### Density of states near the Fermi level, lattice parameter a and Fermi velocity computed for crystals with the Heusler structure

Listed below are the density of states near the Fermi level, lattice parameter a and Fermi velocity of 8 crystals with the Heusler structure, as calculated using revTPSS and the VASP code. The mean atomic mass listed in the table follows from the composition and requires no calculation.

| crystal | DOS within 0.2 eV of the Fermi level (states/eV per atom) | a (Å) | mean atomic mass (u) | mean Fermi velocity (×10⁵ m/s) |
|---|---|---|---|---|
| TiAlNi2 | 0.84 | 5.83 | 48.06 | 2.94 |
| TiGaNi2 | 0.82 | 5.81 | 58.74 | 2.80 |
| LiGa2Ru | 0.41 | 5.97 | 61.86 | 7.13 |
| LiGa2Pd | 0.22 | 6.07 | 63.20 | 10.85 |
| TiNi2Sn | 0.64 | 6.04 | 70.99 | 3.21 |
| MgScAg2 | 0.67 | 6.68 | 71.25 | 5.25 |
| ScCdAg2 | 0.62 | 6.66 | 93.28 | 5.27 |
| ScInAg2 | 0.38 | 6.69 | 93.88 | 6.25 |

The lattice parameter a is largest for ScInAg2 (6.69 Å) and smallest for TiGaNi2 (5.81 Å). For most of the crystals, a higher mean atomic mass goes together with a larger lattice parameter a. An exception is TiGaNi2: its mean atomic mass (58.74 u) is higher than that of TiAlNi2 (48.06 u), yet its lattice parameter a (5.81 Å) is smaller than that of TiAlNi2 (5.83 Å). Averaged over the 3 crystals that contain scandium, the lattice parameter a is 6.68 Å, and over the others 5.94 Å.